## Band gaps for a set of crystals of space group Pmn2_1

So far, 6 crystals of space group Pmn2_1 have been calculated with LDA in GPAW with local orbitals, and their band gaps are listed in the table. Relaxation of the structures had been done with rev-vdW-DF2 before this step. Only the mean atomic mass does not come from the calculations, since it follows directly from the formula.

```
crystal,band gap (eV),mean atomic mass (u)
Zr2TeS3,0.000,68
GeSnTe2,0.000,112
Re2TeS3,0.000,99
Mo2TeS3,0.293,69
GePbPBr,0.412,98
W2TeS3,0.420,99
```

Here, band gap seems unrelated to mean atomic mass. For Re2TeS3 and GePbPBr, the mean atomic mass is about the same (99 u, 98 u), while the band gap differs clearly (0.000 eV, 0.412 eV).